Calculated gap between filled and empty levels and maximum atomic spin moment of 12 point defects in crystals that contain oxygen (PBEsol, CP2K 2026.2). Structures were relaxed beforehand with HSE06.

```
crystal  crystal structure                      defect  gap between filled and empty levels (eV)  max. spin moment of an atom (μB)
Y2O3                  C2/m  Nb-doped, cell of 30 atoms                                      0.00                               0.0
Al2O3                 Pbcn  Hg-doped, cell of 40 atoms                                      0.33                               0.2
HfNb3O6                R-3  Br-doped, cell of 40 atoms                                      0.04                               0.4
MgSiO3                C2/c   B-doped, cell of 40 atoms                                      0.45                               0.7
LuVO4             I4_1/amd   P-doped, cell of 36 atoms                                      0.33                               0.8
In2O3                 R-3c                      25% Au                                      0.00                               0.8
Sr3V2O8               R-3m   P-doped, cell of 52 atoms                                      0.56                               0.8
V2O5                  C2/c                        5% N                                      0.58                               0.9
Ca2SnO4               Pbam   V-doped, cell of 28 atoms                                      0.84                               1.1
SrTiO3              I4/mcm   C-doped, cell of 40 atoms                                      0.84                               1.5
BaTiO3                 R3m  Ge-doped, cell of 35 atoms                                      0.65                               1.5
GeO2                P3_121  Mn-doped, cell of 27 atoms                                      0.65                               2.7
```

The maximum atomic spin moment ranges from 0.0 μB for Nb-doped Y2O3 to 2.7 μB for Mn-doped GeO2. Crystals with a larger maximum atomic spin moment mostly have a larger gap between filled and empty levels. In2O3 with 25% Au is an exception: its maximum atomic spin moment is larger than that of Hg-doped Al2O3 (0.8 μB against 0.2 μB), yet its gap between filled and empty levels is smaller (0.00 eV against 0.33 eV). The tendency fails for Mn-doped GeO2 and V-doped Ca2SnO4 too: although the maximum atomic spin moment of Mn-doped GeO2 (2.7 μB) is larger than that of V-doped Ca2SnO4 (1.1 μB), its gap between filled and empty levels (0.65 eV) is smaller than that of V-doped Ca2SnO4 (0.84 eV).